The table covers 10 elemental crystals. Each row gives the mean nearest-neighbour distance and density as calculated with CHGNet 0.3.0 in the chgnet package.

| crystal | mean nearest-neighbour distance (Å) | density (g/cm³) |
|---|---|---|
| Ir (hcp) | 2.717 | 21.9 |
| Pt (R-3m) | 2.807 | 20.6 |
| Ta (fcc) | 2.985 | 16.0 |
| Ni (I4/mmm) | 2.426 | 9.0 |
| Cr (fcc) | 2.570 | 7.2 |
| Zr (fcc) | 3.211 | 6.5 |
| Ge (P6_3/mmc) | 2.491 | 5.1 |
| Ge (diamond) | 2.493 | 5.1 |
| C (P4_32_12) | 1.571 | 3.4 |
| Li (fcc) | 3.078 | 0.6 |

For this set, knowing the density tells you little about the mean nearest-neighbour distance. C sits at the low end with a mean nearest-neighbour distance of 1.571 Å, and Zr at the high end with 3.211 Å.